Computed formation energy and Young's modulus, crystals of two elements

I ran SevenNet-0 calculations in SevenNet 0.13.0 for 15 crystals of two elements and collected their formation energy and Young's modulus in the table below.

| crystal | structure | formation energy (eV/atom) | Young's modulus (GPa) |
|---|---|---|---|
| Si3Sb4 | P6_3 | 0.35 | 22.0 |
| In4Pt | Im-3m | −0.22 | 23.6 |
| ThNi2 | cubic Laves | −0.40 | 30.7 |
| PbS | rock salt | −0.54 | 59.3 |
| LaAs | NiAs type | −1.45 | 66.5 |
| GaP | zinc blende | −0.42 | 73.0 |
| Si7Sn3 | Imm2 | 0.12 | 73.6 |
| W5Mo2 | Fmmm | −0.01 | 76.3 |
| Ta5P6 | P6_3/mcm | −0.82 | 87.5 |
| GeSe | rock salt | −0.20 | 97.5 |
| ScPd3 | Cu3Au type | −0.89 | 109.6 |
| WGe2 | I4/mmm | −0.02 | 124.3 |
| SiC | Imm2 | 0.08 | 220.4 |
| AlFe | CsCl type | −0.37 | 235.0 |
| GeO2 | rutile | −1.66 | 288.5 |

- Of all entries, GeO2 comes out with the highest Young's modulus (288.5 GPa). The lowest Young's modulus is that of Si3Sb4, at 22.0 GPa.
- In this set, knowing the Young's modulus of a crystal tells me little about its formation energy.
- Taking only the 3 crystals that contain germanium, I get a mean Young's modulus of 170.1 GPa, against 89.8 GPa for all other entries.